Table of distance to the site's neighbours, density of states near the Fermi level and change in volume per atom for point defects in crystals that contain tellurium

9 point defects in crystals that contain tellurium. Columns: distance to the site's neighbours, density of states near the Fermi level and change in volume per atom. Values calculated with rev-vdW-DF2, run in VASP.

\begin{tabular}{lrrrrr}
\hline
crystal & crystal structure & defect & mean distance to neighbours (Å) & DOS within 0.4 eV of the Fermi level (states/eV per atom) & change in volume (\%) \\
\hline
MoTeS & P3m1 & 8.33\% Bi & 2.87 & 0.243 & 1.837 \\
ZrWTeSe3 & P-3m1 & 16.7\% In & 2.78 & 0.281 & -0.004 \\
HfTe2 & CdI2 type & 11.1\% Ta, −2.4\% biaxial strain in the (0001) plane & 2.82 & 0.341 & -0.297 \\
WMo3Te8 & Pm & Se-doped, cell of 24 atoms & 2.54 & 0.345 & -0.783 \\
ZrTaTe4 & P-3m1 & Sb-doped, cell of 24 atoms & 2.96 & 0.399 & 4.548 \\
GaGe2SbTe5 & P3m1 & 20\% P & 2.77 & 0.403 & -8.109 \\
NbWTe2Se2 & P3m1 & 16.7\% V & 2.63 & 0.448 & -0.556 \\
HfTeSe & P-6m2 & W-doped, cell of 24 atoms & 2.60 & 0.594 & -3.075 \\
Pt2TeSe3 & P3m1 & 12.5\% Fe & 2.49 & 0.606 & -0.709 \\
\hline
\end{tabular}

Of all entries, Sb-doped ZrTaTe4 has the largest change in volume per atom and GaGe2SbTe5 with 20% P the smallest (4.548 % and -8.109 %). In most rows a larger distance to the site's neighbours goes with a larger change in volume per atom. GaGe2SbTe5 with 20% P vs Pt2TeSe3 with 12.5% Fe: the distance to the site's neighbours of GaGe2SbTe5 with 20% P is larger (2.77 Å vs 2.49 Å), its change in volume per atom smaller (-8.109 % vs -0.709 %). Contrary to the trend. The distance to the site's neighbours of ZrWTeSe3 with 16.7% In (2.78 Å) is close to that of GaGe2SbTe5 with 20% P (2.77 Å), but their change in volume per atom values are -0.004 % and -8.109 %.